The table below lists the band gap and elastic constant C12 of 6 crystals of two elements, calculated with PBE+D3(BJ) in GPAW 26.7.0.

```
crystal  structure  band gap (eV)  C12 (GPa)
HgSe        P3_221           0.55       16.0
CuBr2       P4/mmm           0.00       38.9
RuSe2         Pa-3           0.23       62.3
HfTe2       P6_3mc           0.00       14.8
PtAs2         Pa-3           0.18       67.8
BaCl2        P-62m           4.56       30.9
```

The elastic constant C12 does not follow the band gap in any clear way here.